This report covers 17 single layers. Their work function and net spin moment per atom were obtained from rev-vdW-DF2 calculations carried out with VASP.

```
crystal    work function (eV)  net moment per atom (μB)
CoSb2Te4                 4.24                     0.151
CrCuTe2                  4.80                     0.750
NbCrTe4                  4.83                     0.386
CoC2S2N2                 4.83                     0.143
VFe2Se4                  4.95                     0.890
CoNiI4                   5.01                     0.485
HfVTe4                   5.06                     0.239
CoMoSe2S2                5.12                     0.154
CrTe2                    5.28                     0.810
NbCrSe4                  5.30                     0.410
TiCl3                    5.36                     0.250
MnPS3                    5.40                     1.000
NbCrSe2S2                5.47                     0.406
FePS3                    5.49                     0.752
CrPt3Se8                 5.54                     0.213
VBr3                     5.66                     0.500
CoO2                     7.94                     0.331
```

Taken side by side, the net spin moment per atom and the work function of these crystals scatter without a clear pattern. Of the crystals in the table, 5 contain cobalt. Their mean net spin moment per atom is 0.253 μB, while the others have a mean of 0.550 μB. Among these crystals, CoC2S2N2 has the smallest net spin moment per atom, 0.143 μB, while MnPS3 has the largest net spin moment per atom, 1.000 μB.